Calculated mean nearest-neighbour distance, transverse speed of sound and minimum direct gap of crystals of space group P-43m that contain arsenic

The calculations cover 14 crystals of space group P-43m that contain arsenic. They were run with PBEsol in VASP. The table collects the resulting mean nearest-neighbour distance, transverse speed of sound and minimum direct gap.

| crystal | mean nearest-neighbour distance (Å) | transverse speed of sound (km/s) | minimum direct gap (eV) |
|---|---|---|---|
| AlIn3As4 | 2.54 | 2.373 | 0.2 |
| In4AsP3 | 2.56 | 2.483 | 0.3 |
| Al4Sb3As | 2.57 | 2.738 | 0.9 |
| Al3InAs4 | 2.49 | 2.885 | 1.3 |
| Ga3AlAs4 | 2.45 | 2.930 | 0.7 |
| Ga4As3P | 2.40 | 3.004 | 0.7 |
| Al4SbAs3 | 2.50 | 3.056 | 0.6 |
| Si3As4 | 2.40 | 3.095 | 0.5 |
| GaAl3As4 | 2.46 | 3.135 | 1.2 |
| Ga4AsP3 | 2.37 | 3.359 | 1.2 |
| Al4As3P | 2.42 | 3.475 | 1.2 |
| Al4AsP3 | 2.38 | 4.028 | 1.1 |
| AlB3As4 | 2.16 | 4.201 | 0.8 |
| B4SbAs3 | 2.11 | 4.523 | 1.1 |

A larger mean nearest-neighbour distance usually means a lower transverse speed of sound in this table. The link is a tendency, not an exact one. GaAl3As4 and Ga4As3P do not fit the tendency. GaAl3As4 has a larger mean nearest-neighbour distance (2.46 Å, against 2.40 Å for Ga4As3P). Its transverse speed of sound is higher all the same (3.135 km/s, against 3.004 km/s). The series Al4AsP3 4.028 km/s, Ga4AsP3 3.359 km/s, In4AsP3 2.483 km/s replaces one element by the next one down its group. The transverse speed of sound goes down every time.